Calculated values of minimum direct gaps for crystals that contain oxygen

I ran G0W0@PBE calculations in VASP for 8 crystals that contain oxygen, and the table gives the minimum direct gaps that came out of them. Before these calculations, I relaxed the crystal structures with PBEsol. The mean atomic mass is not a result of the calculations. It follows from the formula.

```
crystal     structure  mean atomic mass (u)  minimum direct gap (eV)
NaCNO             R3m                    16                    7.843
LiIO3            P6_3                    36                    5.225
BaSrHfTiO6      F-43m                    55                    4.039
ZrSi2O6            C2                    27                    7.804
Cs2TaNbO6       Fm-3m                    64                    2.337
InCuO2           R-3m                    53                    1.908
Si3GeO8          Immm                    24                    6.587
ScGaO3       P6_3/mmc                    33                    4.833
```

A higher mean atomic mass usually goes with a smaller minimum direct gap here. Compare LiIO3 with ScGaO3. Although LiIO3 has the higher mean atomic mass, 36 u against 33 u, its minimum direct gap of 5.225 eV is larger than that of ScGaO3, 4.833 eV. I find the largest minimum direct gap for NaCNO, 7.843 eV, and the smallest for InCuO2, 1.908 eV.